## Densities of states near the Fermi level in a set of crystals that contain antimony

Listed here are 9 crystals that contain antimony with their densities of states near the Fermi level, calculated at the SCAN level using GPAW 26.7.0. The geometry of each crystal comes from a prior relaxation with PBEsol. Unlike the other columns, the mean atomic mass was not calculated but derived from the formula of each crystal.

| crystal | DOS within 0.2 eV of the Fermi level (states/eV per atom) | mean atomic mass (u) |
|---|---|---|
| AlGa3Sb2As2 (P3m1) | 0.0 | 78.69 |
| GaInBSb3 (P3m1) | 0.1 | 93.44 |
| AuSbSeS (Amm2) | 0.2 | 107.44 |
| LaAuSb2 (P4/nmm) | 0.3 | 144.85 |
| In2Ag2SnSb (P-4m2) | 0.3 | 114.31 |
| TiGaSb (Fdd2) | 0.4 | 79.78 |
| In2Au2SnSb (P-4m2) | 0.4 | 144.01 |
| InBSbAs (Pmm2) | 0.4 | 80.58 |
| TiNiSb (half-Heusler) | 0.9 | 76.11 |

Across this set, the density of states near the Fermi level gives no reliable indication of the mean atomic mass. The 3 crystals that contain gallium have a mean density of states near the Fermi level of 0.2 states/eV per atom, and the others one of 0.4 states/eV per atom.